Calculated values of electron affinity and band gap are reported here for 9 sheets that contain oxygen. They were obtained with VASP 6.6.1 at the PBE+D3(BJ) level.

```
crystal                    form  electron affinity (eV)  band gap (eV)
MnC2O6             single layer                     6.7          1.707
TaVO5                  2 layers                     6.8          1.805
ZnWO4              single layer                     4.1          3.552
ZrV2H2O6               2 layers                     5.2          2.662
Nb2O5                  2 layers                     6.4          2.856
AlOF                   2 layers                     2.4          5.622
AgNO2                  3 layers                     5.7          0.727
CaH2O2                 3 layers                     1.1          3.725
PtO2      turned 180°, O over O                     5.4          1.536
```

- The values of band gap span the interval between 0.727 eV, for AgNO2, and 5.622 eV, for AlOF.
- On the whole, the band gap tends to be smaller where the electron affinity is larger.
- TaVO5 and AgNO2 depart from this trend: TaVO5 has the larger electron affinity (6.8 eV against 5.7 eV), yet its band gap is larger (1.805 eV against 0.727 eV).